For 12 crystals of three elements, the maximum zone-centre phonon frequency without LO shift and band gap were calculated with PBEsol using VASP 6.6.1, and the results are collected in the table below.

| crystal | max. phonon at Γ, no LO shift (cm⁻¹) | band gap (eV) |
|---|---|---|
| Zr3HfO8 (C222) | 790.75 | 3.971 |
| Zr3TiO8 (I-42m) | 728.84 | 3.384 |
| ScIn3N4 (P-43m) | 609.96 | 1.107 |
| Al2SeS (Pmn2_1) | 467.37 | 1.671 |
| Al4CuRu (I422) | 366.57 | 0.000 |
| CaIn2P2 (P6_3/mmc) | 294.34 | 0.456 |
| TlAgS (Pnma) | 276.95 | 0.263 |
| Ag2PdBr4 (P4/mmm) | 272.06 | 0.177 |
| Y3Mg2Sn (P-3m1) | 235.31 | 0.000 |
| ZnCuP (half-Heusler) | 222.53 | 0.000 |
| CuAu2Sn3 (P6_3/mcm) | 196.06 | 0.000 |
| HgZnTe2 (P3m1) | 172.08 | 0.000 |

On the whole, the maximum zone-centre phonon frequency without LO shift tends to rise with the band gap. Compare Ag2PdBr4 with Al4CuRu: the former has the larger band gap, at 0.177 eV against 0.000 eV, but its maximum zone-centre phonon frequency without LO shift of 272.06 cm⁻¹ is lower than the 366.57 cm⁻¹ of Al4CuRu. The 3 crystals that contain copper have a mean band gap of 0.000 eV, compared with 1.225 eV for the rest.